**Table of minimum direct gap and electron affinity for films with (001) faces**

The table lists the minimum direct gap and electron affinity of 11 films with (001) faces, calculated with r2SCAN in the unnamed plane-wave code. The geometries were taken from an earlier relaxation with PBE.

```
crystal          crystal structure             film  minimum direct gap (eV)  electron affinity (eV)
GaInO3(001)                   C2/m           11.9 Å                    0.927                   5.880
PdTe2(001)                    Pa-3            6.8 Å                    0.523                   4.787
MgGeO3(001)                   C2/m           17.2 Å                    1.958                   4.631
GeSn(001)                     Pmma  6.3 Å, H-capped                    0.821                   4.282
Pb3Se2S(001)                  Immm           13.0 Å                    1.244                   3.651
KSbSe2(001)                   P2/c           12.5 Å                    1.414                   3.643
CdAs(001)                     Pbca            4.1 Å                    1.486                   3.457
K2Au2GeSe4(001)               Fddd           11.8 Å                    1.990                   3.306
Mg2ZnO3(001)                  Immm           18.2 Å                    2.023                   2.547
SrMgO2(001)                   Pnma            5.7 Å                    3.543                   2.025
YTaO4(001)                    P2_1            5.4 Å                    3.143                   0.807
```

Values of the minimum direct gap range from 0.523 eV for PdTe2(001) to 3.543 eV for SrMgO2(001). On the whole, the electron affinity is smaller where the minimum direct gap is larger, although the tendency is not strict. One departure from this is found for MgGeO3(001) compared with Pb3Se2S(001). The minimum direct gap is larger for MgGeO3(001) (1.958 eV against 1.244 eV), but the electron affinity is larger (4.631 eV against 3.651 eV).